**The substitution energy and change in volume per atom of point defects in crystals that contain cadmium**

This section turns to 16 point defects in crystals that contain cadmium, whose substitution energy and change in volume per atom were computed with r2SCAN as implemented in VASP and are listed in the table that follows.

\begin{tabular}{lrrrr}
\hline
crystal & crystal structure & defect & substitution energy (eV) & change in volume (\%) \\
\hline
Ca3CdO4 & Cmmm & Cl-doped, cell of 32 atoms & 4.1 & 5.155 \\
Zn2Cd4Se5S & P3m1 & Au-doped, cell of 36 atoms & 2.5 & 0.491 \\
Cd6Se5S & R3 & Au-doped, cell of 24 atoms & 2.5 & -0.933 \\
Zn2Cd4Se3S3 & P3m1 & I-doped, cell of 36 atoms & 1.7 & 3.430 \\
Cr2CdSe4 & spinel & Pb-doped, cell of 28 atoms & 1.7 & 3.443 \\
CdZnS2 & P3m1 & Br-doped, cell of 36 atoms & 1.6 & 3.096 \\
ZnCd5Te5Se & P3m1 & As-doped, cell of 36 atoms & 1.5 & -1.538 \\
Cd3TeS2 & Cmc2\_1 & I-doped, cell of 36 atoms & 0.9 & 1.494 \\
CdTe & zinc blende & Hg-doped, cell of 32 atoms & 0.8 & 0.047 \\
Cd3Hg3Te4Se2 & Cm & Au-doped, cell of 24 atoms & 0.7 & -1.547 \\
CdSnAs2 & I-42d & Pb-doped, cell of 32 atoms & 0.6 & 0.698 \\
ZnCd3Se4 & P-43m & Al-doped, cell of 32 atoms & 0.5 & 1.226 \\
CsCd4As3 & P4/mmm & Sr-doped, cell of 32 atoms & 0.3 & -3.596 \\
CdSiP2 & I-42d & N-doped, cell of 32 atoms & 0.0 & -3.325 \\
CdSiAs2 & I-42d & Zn-doped, cell of 32 atoms & -0.1 & -1.278 \\
Cr2CdS4 & spinel & Al-doped, cell of 28 atoms & -0.5 & -1.639 \\
\hline
\end{tabular}

Of all the crystals listed, Cl-doped Ca3CdO4 shows the highest substitution energy (4.1 eV), while the lowest substitution energy belongs to Al-doped Cr2CdS4 (-0.5 eV). In most cases, a crystal whose substitution energy is higher than that of another also has the larger change in volume per atom of the two, though some pairs depart from this pattern. Au-doped Cd6Se5S runs against this tendency: its substitution energy of 2.5 eV is higher than that of I-doped Cd3TeS2 (0.9 eV), yet its change in volume per atom, -0.933 %, is smaller than the 1.494 % found for I-doped Cd3TeS2. The comparison of As-doped ZnCd5Te5Se with Al-doped ZnCd3Se4 gives a further exception. Here the higher substitution energy belongs to As-doped ZnCd5Te5Se (1.5 eV, against 0.5 eV for Al-doped ZnCd3Se4), while the change in volume per atom of As-doped ZnCd5Te5Se, at -1.538 %, is smaller than the 1.226 % found for Al-doped ZnCd3Se4.

The defect energies are those of neutral defects, with atoms exchanged with the pure elements.